**Point defects in crystals that contain fluorine, calculated maximum gap near the Fermi level, maximum shift of a host atom, maximum atomic spin moment and outward shift of the neighbours**

This table holds calculated maximum gap near the Fermi level, maximum shift of a host atom, maximum atomic spin moment and outward shift of the neighbours for 13 point defects in crystals that contain fluorine. The method is PBE, and the program is Quantum ESPRESSO.

| crystal | crystal structure | defect | max. gap near the Fermi level (eV) | max. shift of a host atom (Å) | max. spin moment of an atom (μB) | mean outward shift of neighbours (Å) |
|---|---|---|---|---|---|---|
| CaZnF4 | I4_1/a | Zn vacancy, cell of 23 atoms | 5.778 | 0.914 | 0.183 | 0.50 |
| RbBiF6 | R-3 | F vacancy, +2% biaxial strain in the (0001) plane, cell of 23 atoms | 3.542 | 0.629 | 0.170 | 0.32 |
| RbMnF3 | cubic perovskite | Mn vacancy, cell of 29 atoms | 0.952 | 0.349 | 4.068 | 0.31 |
| BaF2 | fluorite | Ba vacancy, cell of 23 atoms | 6.886 | 0.307 | 0.166 | 0.31 |
| Ca2NF | R-3m | Ca vacancy, cell of 27 atoms | 1.852 | 0.302 | 0.450 | 0.22 |
| CaCuF4 | I4/mcm | Cu vacancy, cell of 23 atoms | 4.436 | 0.629 | 0.400 | 0.15 |
| Na2LiF3 | P-3m1 | Li vacancy, cell of 23 atoms | 6.696 | 0.160 | 0.145 | 0.15 |
| KAuF4 | I4/mcm | F vacancy, cell of 23 atoms | 1.872 | 0.292 | 0.368 | 0.12 |
| CsF | rock salt | F vacancy, cell of 31 atoms | 4.459 | 0.104 | 0.018 | 0.10 |
| CaF2 | I4/mmm | F vacancy, +1% biaxial strain in the (001) plane, cell of 23 atoms | 5.229 | 0.032 | 0.030 | 0.02 |
| MgF2 | P4_2/mnm | F vacancy, cell of 23 atoms | 4.752 | 0.021 | 0.021 | 0.01 |
| CaAlF5 | C2/c | F vacancy (site 1 of 3), cell of 27 atoms | 4.926 | 0.065 | 0.057 | −0.05 |
| MgZnF4 | Cmmm | F vacancy (next to 2 Mg and 1 Zn), −2% biaxial strain in the (001) plane, cell of 23 atoms | 3.013 | 0.459 | 0.124 | −0.06 |

As maximum shift of a host atom rises, maximum atomic spin moment mostly rises too. The Zn vacancy in CaZnF4 and the Mn vacancy in RbMnF3 break the pattern. The maximum shift of a host atom of the Zn vacancy in CaZnF4 is larger (0.914 Å against 0.349 Å), but its maximum atomic spin moment is smaller (0.183 μB against 4.068 μB). The maximum atomic spin moment is largest for the Mn vacancy in RbMnF3, at 4.068 μB, and smallest for the F vacancy in CsF, at 0.018 μB.